The density of states near the Fermi level and change in volume per atom of 12 point defects in crystals that contain molybdenum are tabulated below. I obtained them from calculations with LDA, carried out in the unnamed code.

| crystal | crystal structure | defect | DOS within 0.4 eV of the Fermi level (states/eV per atom) | change in volume (%) |
|---|---|---|---|---|
| TiTaW2Mo4 | R-3m | Hf-doped, cell of 32 atoms | 0.6 | 0.806 |
| WMo2C3 | P-6m2 | V-doped, cell of 24 atoms | 0.3 | −1.073 |
| WMo3N4 | P3m1 | 4.17% O | 0.4 | 0.208 |
| TiMo3C2N2 | P-3m1 | 12.5% P | 0.4 | 2.597 |
| Hf3MoN4 | Pmn2_1 | 16.7% Nb | 0.4 | −1.223 |
| Al6CuIrMo | I4mm | Li-doped, cell of 36 atoms | 0.5 | 0.859 |
| WMoN2 | P3m1 | B-doped, cell of 32 atoms | 0.3 | 0.646 |
| Ru3Mo | P6_3/mmc | 25% V | 1.0 | −1.005 |
| MoN | P6_3/mmc | Bi-doped, cell of 32 atoms | 0.4 | 3.757 |
| Zr2NbMoN4 | Pmm2 | Pb-doped, cell of 32 atoms | 0.4 | 2.828 |
| Fe7Mo6 | R-3m | 16.7% V | 1.3 | −1.278 |
| Mo2C | Pbcn | 6.25% W | 0.5 | 0.047 |

I find the largest change in volume per atom for Bi-doped MoN, 3.757 %, and the smallest change in volume per atom for Fe7Mo6 with 16.7% V, −1.278 %. There is no consistent pattern linking change in volume per atom to density of states near the Fermi level among these entries. Crystals that contain nitrogen (6 of them) average 1.469 % in change in volume per atom, while the remaining ones average −0.274 %.